This table holds calculated values of the distance to the site's neighbours and change in volume per atom for 17 point defects in crystals that contain indium, obtained with PBE in VASP.

```
crystal,crystal structure,defect,mean distance to neighbours (Å),change in volume (%)
In4Sb3P,P-43m,12.5% Zn,2.6344,-3.426
Al3In3Sb4P2,P3m1,"N-doped, cell of 36 atoms",2.2976,-2.489
GaIn2As2P,Imm2,"Zn-doped, cell of 30 atoms",2.4760,-2.229
Y2Sc2InN5,R3m,12.5% Ti,2.2285,-1.889
In,bcc,"Ag-doped, cell of 32 atoms",3.1108,-1.386
AlGaIn3Sb5,Cm,"Si-doped, cell of 30 atoms",2.6727,-1.036
InSb,Cmc2_1,"6.25% Ti, +3.6% biaxial strain in the (11-20) plane",2.7725,-0.650
Ga4InAs4P,Cm,12.5% Zn,2.4442,-0.524
Sc2AlInN4,P2/m,"Sn-doped, cell of 32 atoms",2.2165,-0.434
AlInSbP,P3m1,"Si-doped, cell of 36 atoms",2.5315,-0.276
In2O3,R-3c,"Sn-doped, cell of 30 atoms",2.1477,0.865
Al2GaInN4,Pm,12.5% C,2.0177,2.017
In6AsP5,Cm,"Se-doped, cell of 24 atoms",2.7652,2.621
Al5Ga2InN8,P-42m,"Cd-doped, cell of 32 atoms",2.1825,2.914
InCuSe2,R3m,12.5% I,3.0679,4.327
Ga5InN6,R3,"S-doped, cell of 24 atoms",2.3931,6.578
Sc2InN3,P-3m1,"Si-doped, cell of 24 atoms",2.5023,6.674
```

In this table, the distance to the site's neighbours does not follow the change in volume per atom in any clear way. The change in volume per atom ranges from -3.426 % for In4Sb3P with 12.5% Zn to 6.674 % for Si-doped Sc2InN3. Splitting the table, we find a mean change in volume per atom of -1.575 % for the 5 crystals that contain antimony and of 1.628 % for the rest.